For this sheet I ran optB86b-vdW calculations in VASP on 8 crystals of space group P-3m1. The table gives the resulting densities of states near the Fermi level. All structures were first relaxed with PBEsol, and I used them as they were. The column of mean atomic mass needs no calculation, since the formula determines it.

| crystal | DOS within 0.2 eV of the Fermi level (states/eV per atom) | mean atomic mass (u) |
|---|---|---|
| Fe3Co2Ni | 1.23 | 57.3 |
| Fe3Co2Pd | 1.08 | 65.3 |
| Fe3Co2Pt | 1.08 | 80.1 |
| FeNiSe2 | 1.05 | 68.1 |
| Co2NiCu3 | 1.04 | 61.2 |
| ZrRu2N3 | 0.61 | 55.9 |
| ZrTi2N3 | 0.36 | 38.2 |
| Al3NiCu2 | 0.21 | 44.5 |

The density of states near the Fermi level is highest for Fe3Co2Ni, with 1.23 states/eV per atom, and lowest for Al3NiCu2, with 0.21 states/eV per atom. Crystals with a higher density of states near the Fermi level mostly have a higher mean atomic mass as well. I note an exception in Fe3Co2Ni and FeNiSe2: Fe3Co2Ni has the higher density of states near the Fermi level (1.23 states/eV per atom, against 1.05 states/eV per atom for FeNiSe2), while its mean atomic mass of 57.3 u is lower than the 68.1 u of FeNiSe2. Averaged over the 4 crystals that contain iron, the density of states near the Fermi level is 1.11 states/eV per atom. The remaining crystals average 0.56 states/eV per atom.